Films with (10-10) faces: ionisation energy, electron affinity and band gap

The table below gives the ionisation energy, electron affinity and band gap of 9 films with (10-10) faces, calculated with PBE+D3(BJ) in GPAW. Prior to these calculations, all structures had been relaxed using PBE.

| crystal | crystal structure | film | ionisation energy (eV) | electron affinity (eV) | band gap (eV) |
|---|---|---|---|---|---|
| Mg2TeSe(10-10) | – | 7 Å, Se at the surface | 5.82 | 4.2 | 1.619 |
| Mg2TeS(10-10) | – | 7 Å, S at the surface | 5.65 | 4.2 | 1.487 |
| InP(10-10) | wurtzite | 10.9 Å | 5.11 | 4.1 | 1.027 |
| LiZnSb(10-10) | P6_3mc | 15.5 Å | 4.24 | 3.9 | 0.339 |
| GaP(10-10) | wurtzite | 13.5 Å | 5.26 | 3.9 | 1.399 |
| ZnS(10-10) | – | 13 Å, S at the surface | 6.02 | 3.8 | 2.172 |
| Zn4TeS3(10-10) | – | 13 Å, Te at the surface | 4.45 | 3.7 | 0.758 |
| MgTe(10-10) | wurtzite | 4.0 Å | 5.82 | 3.0 | 2.857 |
| GeC(10-10) | wurtzite | 8.4 Å, H-capped | 4.46 | 1.8 | 2.702 |

The highest ionisation energy in the table belongs to ZnS(10-10) (6.02 eV). The lowest ionisation energy belongs to LiZnSb(10-10) (4.24 eV). On balance, a higher ionisation energy goes with a larger band gap in this set. An exception is Mg2TeS(10-10) compared with GeC(10-10): although the ionisation energy of Mg2TeS(10-10) is higher (5.65 eV against 4.46 eV), its band gap is smaller (1.487 eV against 2.702 eV). Comparing Zn4TeS3(10-10) with GeC(10-10) shows that similar ionisation energies (4.45 eV, 4.46 eV) can coexist with quite different band gaps (0.758 eV, 2.702 eV). The 3 crystals that contain magnesium have a mean ionisation energy of 5.76 eV, against 4.92 eV for the rest.